We ran r2SCAN+rVV10 calculations in the unnamed plane-wave code for 9 films with (101) faces, and the table shows the resulting surface energy, band gap and mean nearest-neighbour distance.

\begin{tabular}{lrrrrr}
\hline
crystal & crystal structure & film & surface energy (J/m²) & band gap (eV) & mean nearest-neighbour distance (Å) \\
\hline
YVO4(101) & I4\_1/a & 4.6 Å & 0.993 & 3.86 & 1.7863 \\
Ba3Lu2O6(101) & I4/mmm & 12.6 Å & 0.906 & 2.99 & 2.2456 \\
CoSn2(101) & I4/mcm & 8.2 Å & 1.011 & 0.00 & 2.5799 \\
ZrSiO4(101) & I4\_1/a & 12.9 Å & 1.977 & 4.09 & 1.7160 \\
SrAlGaSe4(101) & P4/nbm & 12.0 Å & 0.734 & 2.31 & 2.4638 \\
NiIrSn4(101) & P4/mmm & 10.9 Å & 0.921 & 0.00 & 2.6750 \\
BeO(101) & P4\_2/mnm & 11.6 Å & 2.051 & 6.17 & 1.5705 \\
Ba3Sc2O6(101) & I4/mmm & 4.0 Å & 0.904 & 3.11 & 2.1648 \\
Nb2Ni(101) & I4/mcm & 11.4 Å & 2.938 & 0.00 & 2.5232 \\
\hline
\end{tabular}

If you compare surface energy with mean nearest-neighbour distance row by row, no consistent trend shows up.